Maximum atomic spin moment, degree of spin polarisation near the Fermi level and Fermi velocity for crystals of three elements

Below are maximum atomic spin moment, degree of spin polarisation near the Fermi level and Fermi velocity of 10 crystals of three elements. All values were calculated with LAK in VASP 6.6.1. Before these calculations, each structure was relaxed with PBEsol.

| crystal | structure | max. spin moment of an atom (μB) | degree of spin polarisation (%) | mean Fermi velocity (×10⁵ m/s) |
|---|---|---|---|---|
| MnCo2Ni | P4/mmm | 3.38 | 51 | 4.567 |
| CoNiRu2 | P2/m | 2.19 | 26 | 4.042 |
| ZnCuO2 | P-4m2 | 0.63 | 98 | 2.440 |
| CoNi2Ru | R-3m | 2.03 | 42 | 3.442 |
| FeCoO2 | P4/mmm | 3.84 | 100 | 2.086 |
| CoNiRu | I4mm | 2.02 | 22 | 3.924 |
| TbGaAg2 | Heusler | 5.82 | 12 | 7.034 |
| Fe2CoNi | P4/mmm | 3.09 | 71 | 3.395 |
| FeCo2Ni | P-6m2 | 2.79 | 67 | 3.585 |
| Fe2NiPt | I4/mmm | 3.10 | 54 | 5.428 |

A lower Fermi velocity is mostly found in crystals whose degree of spin polarisation near the Fermi level is higher. Compare Fe2NiPt and CoNiRu: the degree of spin polarisation near the Fermi level is higher for Fe2NiPt (54 %, against 22 %), but the Fermi velocity is higher (5.428 ×10⁵ m/s, against 3.924 ×10⁵ m/s). Fermi velocity ranges from 2.086 ×10⁵ m/s for FeCoO2 to 7.034 ×10⁵ m/s for TbGaAg2. Averaged over the 7 crystals that contain cobalt, the Fermi velocity is 3.577 ×10⁵ m/s. The remaining crystals average 4.967 ×10⁵ m/s.